For 11 films with (010) faces, the table gives minimum direct gap, mean nearest-neighbour distance, ionisation energy and electron affinity. The values come from HSE06 calculations that I run in VASP.

<table>
<tr><th>crystal</th><th>crystal structure</th><th>film</th><th>minimum direct gap (eV)</th><th>mean nearest-neighbour distance (Å)</th><th>ionisation energy (eV)</th><th>electron affinity (eV)</th></tr>
<tr><td>Al4GaAsP4(010)</td><td>Cm</td><td>5.8 Å</td><td>1.3</td><td>2.3452</td><td>6.01</td><td>4.9</td></tr>
<tr><td>AlGa2As2P(010)</td><td>Imm2</td><td>5.9 Å</td><td>1.3</td><td>2.3947</td><td>5.87</td><td>4.8</td></tr>
<tr><td>Al4Sb2AsP(010)</td><td>Cm</td><td>10.4 Å</td><td>1.4</td><td>2.4477</td><td>5.57</td><td>4.3</td></tr>
<tr><td>Al3Ga3Sb2As3P(010)</td><td>Cm</td><td>18.4 Å</td><td>1.7</td><td>2.4502</td><td>5.32</td><td>4.0</td></tr>
<tr><td>ZnInAgTe3(010)</td><td>Cm</td><td>6.7 Å</td><td>1.8</td><td>2.6710</td><td>5.59</td><td>3.8</td></tr>
<tr><td>Cu2SiSeS2(010)</td><td>Imm2</td><td>5.5 Å</td><td>1.7</td><td>2.1805</td><td>5.46</td><td>3.8</td></tr>
<tr><td>Al2BAs3(010)</td><td>Imm2</td><td>22.8 Å</td><td>1.5</td><td>2.2186</td><td>5.04</td><td>3.7</td></tr>
<tr><td>InAlN2(010)</td><td>Pna2_1</td><td>13.3 Å</td><td>2.5</td><td>1.9210</td><td>6.20</td><td>3.7</td></tr>
<tr><td>NbAlO4(010)</td><td>P2_12_12</td><td>4.9 Å</td><td>4.2</td><td>1.8233</td><td>7.61</td><td>3.4</td></tr>
<tr><td>KTlO(010)</td><td>C2/m</td><td>3.6 Å</td><td>2.5</td><td>2.4436</td><td>4.63</td><td>2.1</td></tr>
<tr><td>CaAl2O4(010)</td><td>P2_1/m</td><td>9.4 Å</td><td>5.3</td><td>1.9329</td><td>6.36</td><td>1.0</td></tr>
</table>

I see a tendency for the electron affinity to be smaller in crystals whose minimum direct gap is larger. Compare ZnInAgTe3(010) with Al2BAs3(010). The minimum direct gap is 1.8 eV for ZnInAgTe3(010) and 1.5 eV for Al2BAs3(010). The electron affinity is 3.8 eV and 3.7 eV. So ZnInAgTe3(010) has the larger minimum direct gap and yet the larger electron affinity. The crystals that contain oxygen (3 of them) have a mean minimum direct gap of 4.0 eV, the others one of 1.6 eV.